**Computed band gaps of crystals of space group P-6m2 that contain chlorine**

Here we list band gaps for 8 crystals of space group P-6m2 that contain chlorine. The calculations used PBEsol and were run in Elk. The structures used here come from an earlier relaxation with PBE. Mean atomic mass comes from the chemical formula, not from the calculations.

```
crystal    mean atomic mass (u)  band gap (eV)
Cs3BrCl2                  91.59           4.28
Rb3BrCl2                  67.87           4.13
Ag3BrCl2                  79.07           0.56
ScBe2N2Cl                 21.07           0.15
Be2InN2Cl                 32.72           0.75
Li3BrCl2                  28.60           4.46
K3BrCl2                   44.68           4.20
Na3BrCl2                  36.63           3.75
```

Knowing the mean atomic mass of a crystal here does not help predict its band gap. Going down the group for one element, the band gap changes direction along the way: Li3BrCl2 4.46 eV, Na3BrCl2 3.75 eV, K3BrCl2 4.20 eV, Rb3BrCl2 4.13 eV, Cs3BrCl2 4.28 eV. With PBEsol, calculated band gaps tend to be smaller than measured gaps.